## Calculated maximum zone-centre phonon frequency without LO shift, lattice parameter c, mean nearest-neighbour distance and minimum optical phonon frequency for crystals of the CdI2 type

Each row is one of 9 crystals of the CdI2 type, and the columns give the maximum zone-centre phonon frequency without LO shift, lattice parameter c, mean nearest-neighbour distance and minimum optical phonon frequency. The numbers are calculated, using SevenNet-0 as implemented in SevenNet.

| crystal | max. phonon at Γ, no LO shift (cm⁻¹) | c (Å) | mean nearest-neighbour distance (Å) | min. optical phonon at Γ (cm⁻¹) |
|---|---|---|---|---|
| Ti2N | 437 | 4.6932 | 2.08 | 200.02 |
| Al2Co | 352 | 5.9042 | 2.44 | 186.77 |
| Al2Ni | 394 | 5.9337 | 2.48 | 170.65 |
| Al2Ru | 418 | 6.3486 | 2.61 | 126.83 |
| NbMo2 | 155 | 2.8373 | 2.74 | 117.62 |
| Co2Ni | 270 | 6.1043 | 2.46 | 113.25 |
| Co2Rh | 314 | 6.1170 | 2.48 | 87.39 |
| BaGe2 | 152 | 5.2291 | 2.88 | 60.50 |
| BaSn2 | 133 | 5.4533 | 3.16 | 57.61 |

The mean nearest-neighbour distance and the minimum optical phonon frequency mostly pull in opposite directions here. Where the mean nearest-neighbour distance is larger, the minimum optical phonon frequency is usually lower. Al2Ru and Co2Ni go against the trend. Al2Ru has the larger mean nearest-neighbour distance of the two (2.61 Å versus 2.46 Å), but its minimum optical phonon frequency of 126.83 cm⁻¹ is higher than the 113.25 cm⁻¹ we get for Co2Ni. NbMo2 and Co2Rh break the pattern too. NbMo2 has the larger mean nearest-neighbour distance of the two (2.74 Å against 2.48 Å), but its minimum optical phonon frequency of 117.62 cm⁻¹ is higher than the 87.39 cm⁻¹ of Co2Rh. The mean nearest-neighbour distance is largest for BaSn2 (3.16 Å) and smallest for Ti2N (2.08 Å). Al2Co and Co2Rh have nearly the same mean nearest-neighbour distance, 2.44 Å and 2.48 Å, but their minimum optical phonon frequency differs clearly: 186.77 cm⁻¹ against 87.39 cm⁻¹.